### Computed data for crystals that contain potassium: density, band gap and mean nearest-neighbour distance

The table lists the calculated density, band gap and mean nearest-neighbour distance of 8 crystals that contain potassium, obtained with r2SCAN in GPAW 26.7.0. Mean atomic masses are taken from the formulas, not from the calculations.

\begin{tabular}{lrrrr}
\hline
crystal & density (g/cm³) & mean atomic mass (u) & band gap (eV) & mean nearest-neighbour distance (Å) \\
\hline
K3Sb (Fm-3m) & 2.6 & 60 & 1.373 & 3.65 \\
CsKAu2 (P4/mmm) & 6.7 & 141 & 0.206 & 3.58 \\
KNaSe (half-Heusler) & 2.4 & 47 & 2.561 & 3.15 \\
KSnP (P6\_3/mmc) & 3.3 & 63 & 0.000 & 3.01 \\
K6SbPTe8 (Amm2) & 3.8 & 88 & 0.576 & 2.93 \\
KLiS (P4/nmm) & 2.0 & 26 & 3.761 & 2.75 \\
KCaF3 (cubic perovskite) & 2.6 & 27 & 7.100 & 2.39 \\
KLaRu2O6 (Imm2) & 6.5 & 48 & 0.000 & 2.08 \\
\hline
\end{tabular}

Where the density is higher, the band gap is mostly smaller. Compared with KSnP, CsKAu2 has the higher density (6.7 g/cm³ against 3.3 g/cm³), yet its band gap is larger, at 0.206 eV against 0.000 eV.